Band gap, electron affinity and ionisation energy of single layers that contain oxygen: calculated values

This table contains 7 single layers that contain oxygen. For each, the band gap, electron affinity and ionisation energy were calculated with HSEsol in VASP. All calculations start from structures relaxed earlier with PBE.

| crystal | band gap (eV) | electron affinity (eV) | ionisation energy (eV) |
|---|---|---|---|
| V2Sn3O8 | 3.153 | 3.19 | 6.35 |
| LaBiSeSO | 1.258 | 4.36 | 5.61 |
| Pb4S3O | 1.521 | 2.87 | 4.39 |
| V2WMoO10 | 2.554 | 5.12 | 7.67 |
| LaBiS2O | 1.316 | 4.37 | 5.68 |
| BaBi2O4 | 3.984 | 1.72 | 5.70 |
| SrBi2O4 | 3.877 | 1.79 | 5.67 |

Crystals with a larger band gap tend to have a smaller electron affinity. V2WMoO10 and LaBiSeSO depart from this tendency. The band gap of V2WMoO10 is larger (2.554 eV against 1.258 eV), but its electron affinity is larger (5.12 eV against 4.36 eV). Averaged over the 3 crystals that contain sulfur, the band gap is 1.365 eV. For the remaining crystals it is 3.392 eV.